## Table of density of states near the Fermi level and work function: films that contain palladium

The table gives density of states near the Fermi level and work function for 7 films that contain palladium, calculated with PW91 in VASP 6.6.1. Relaxation of the structures was done first, with PBE.

| crystal | crystal structure | film | DOS within 0.2 eV of the Fermi level (states/eV per atom) | work function (eV) |
|---|---|---|---|---|
| PdPt3(111) | Cu3Au type | 11.4 Å | 2.00 | 5.608 |
| ZnPd3(0001) | P6_3/mmc | 4.5 Å | 1.01 | 4.974 |
| Pd2Pt6Si3Ge(100) | – | 8 Å, Pd at the surface | 0.61 | 5.012 |
| PdSi(100) | Pnma | 5.6 Å | 0.49 | 4.940 |
| PdSe2(010) | Pa-3 | 12.5 Å | 0.46 | 4.991 |
| NiPdGe2(010) | P2_1/m | 5.3 Å | 0.44 | 4.448 |
| NiPdSiGe(100) | Pmn2_1 | 7.0 Å | 0.39 | 4.569 |

A higher density of states near the Fermi level tends to go with a larger work function, though not in every case. Not every pair follows the tendency. ZnPd3(0001) has a higher density of states near the Fermi level than Pd2Pt6Si3Ge(100) (1.01 states/eV per atom and 0.61 states/eV per atom), but its work function is smaller (4.974 eV and 5.012 eV). The work function ranges from 4.448 eV for NiPdGe2(010) to 5.608 eV for PdPt3(111). Among the crystals, the 3 that contain germanium average 4.676 eV in work function. The others average 5.128 eV.